## Crystals that contain magnesium: elastic constant C33 and Young's modulus

Each of the 15 crystals that contain magnesium below appears with its elastic constant C33 and Young's modulus. The values come from calculations with LDA in GPAW 26.7.0.

```
crystal             C33 (GPa)  Young's modulus (GPa)
MgTiB4 (P6/mmm)        362.50                 382.32
MgZnO2 (P-4m2)         161.04                 121.74
MgZnSe2 (P3m1)         105.44                  55.05
BaMg2As2 (P-3m1)        97.63                  89.96
MgHgS2 (P3m1)           94.66                  45.10
MgCdS2 (P3m1)           94.24                  50.37
Mg3TeS2 (P3m1)          86.33                  43.09
BaMg2Sb2 (P-3m1)        73.60                  68.05
MgHgS2 (P-4m2)          69.46                  46.60
Mg3Te2Se (P3m1)         68.59                  35.62
MgHg2Te3 (P3m1)         67.22                  36.62
MgCdTe2 (P3m1)          66.83                  36.40
MgZnCdHgTe4 (I-4)       61.36                  44.41
MgCd2Te2S (I-4m2)       60.45                  39.74
RbMg4As2P (P4/mmm)      47.30                  48.45
```

Of all entries, MgTiB4 shows the highest elastic constant C33 (362.50 GPa), while RbMg4As2P shows the lowest (47.30 GPa). Crystals with a higher Young's modulus tend to have a higher elastic constant C33 as well. Compare RbMg4As2P with Mg3Te2Se: the Young's modulus of RbMg4As2P, 48.45 GPa, exceeds that of Mg3Te2Se, 35.62 GPa, yet the elastic constant C33 of RbMg4As2P, 47.30 GPa, is lower than the 68.59 GPa of Mg3Te2Se.